Below are the Poisson's ratio, lattice parameter a and refractive index for 10 crystals of space group Pm-3m that contain chlorine. All values come from PBEsol calculations that I ran in Quantum ESPRESSO.

| crystal | Poisson's ratio | a (Å) | long-wavelength refractive index |
|---|---|---|---|
| Cs3NaCl4 | 0.3021 | 6.717 | 1.579 |
| Rb4BrCl3 | 0.2835 | 6.626 | 1.562 |
| K4ICl3 | 0.2767 | 6.475 | 1.588 |
| Rb3AgCl4 | 0.3101 | 6.281 | 1.738 |
| Na4I3Cl | 0.2706 | 6.261 | 1.797 |
| CsNa3Cl4 | 0.2861 | 6.170 | 1.587 |
| Sr3AsCl3 | 0.2375 | 6.017 | 2.125 |
| Sr3PCl3 | 0.2384 | 5.951 | 2.108 |
| Ca3AsCl3 | 0.2285 | 5.686 | 2.171 |
| Mg3PCl3 | 0.2278 | 5.192 | 2.154 |

I find the highest refractive index for Ca3AsCl3, 2.171, and the lowest refractive index for Rb4BrCl3, 1.562. Sorting the table by refractive index puts most crystals in roughly the reverse order by lattice parameter a, so a higher refractive index usually means a smaller lattice parameter a. An example against the trend: Rb3AgCl4 has a higher refractive index than CsNa3Cl4, 1.738 compared with 1.587, and still a larger lattice parameter a, 6.281 Å compared with 6.170 Å. Taking only the 3 crystals that contain sodium, I get a mean refractive index of 1.654, compared with 1.921 for all other entries.